# Mean nearest-neighbour distance and density of crystals of two elements

For 10 crystals of two elements, mean nearest-neighbour distance and density were calculated with PBE+D3, using VASP. The results are collected below. Unlike the other values, the mean atomic mass comes directly from the formula.

| crystal | mean nearest-neighbour distance (Å) | mean atomic mass (u) | density (g/cm³) |
|---|---|---|---|
| ZnSe (rock salt) | 2.66 | 72 | 6.390 |
| CaSn3 (Cu3Au type) | 3.34 | 99 | 6.241 |
| CdF2 (fluorite) | 2.37 | 50 | 6.123 |
| InSe (P-6m2) | 2.67 | 97 | 5.366 |
| SiSn3 (P3m1) | 2.70 | 96 | 5.003 |
| SnO2 (P3_121) | 1.97 | 50 | 4.896 |
| AlN (WC type) | 2.08 | 20 | 3.840 |
| Si3N4 (P6_3/m) | 1.74 | 20 | 3.159 |
| CaF2 (fluorite) | 2.38 | 26 | 3.138 |
| SiO2 (Ima2) | 1.62 | 20 | 1.850 |

Most crystals with a higher mean atomic mass also have a larger mean nearest-neighbour distance, with some exceptions. The trend does not always hold. SnO2 has a higher mean atomic mass than CaF2 (50 u against 26 u), yet its mean nearest-neighbour distance is smaller: 1.97 Å compared with 2.38 Å. The mean nearest-neighbour distance ranges from 1.62 Å for SiO2 to 3.34 Å for CaSn3.